**Band gaps of crystals that contain nitrogen**

The following table collects band gaps for 9 crystals that contain nitrogen. These are calculated values, obtained with r2SCAN using GPAW. The crystal structures were relaxed beforehand with PBE, a different method from the one used for these values. The mean atomic mass in the table is not a result of the calculations. It follows directly from the formula.

```
crystal               band gap (eV)  mean atomic mass (u)
Si3N4 (I-43d)                  4.70                 20.04
Al3InN4 (P3m1)                 1.73                 31.47
Ge3N4 (P6_3/m)                 2.35                 39.13
Y2ScAsN4 (Pmm2)                0.32                 44.21
ScGaInN3 (P3m1)                1.91                 45.25
YN (rock salt)                 0.60                 51.46
Hf2TiMoN4 (P4mm)               0.00                 69.60
In4AsN3 (Pmm2)                 0.00                 72.03
CsRbHf2Cu2N4 (I-42m)           0.49                 75.85
```

If we compare the band gap with the mean atomic mass, we see a general tendency for a larger band gap to come with a lower mean atomic mass. An exception is YN. Its band gap (0.60 eV) is larger than that of Y2ScAsN4 (0.32 eV), while its mean atomic mass (51.46 u) is higher than that of Y2ScAsN4 (44.21 u). A further exception is CsRbHf2Cu2N4 compared with Hf2TiMoN4: its band gap is larger (0.49 eV against 0.00 eV), yet its mean atomic mass is higher (75.85 u against 69.60 u).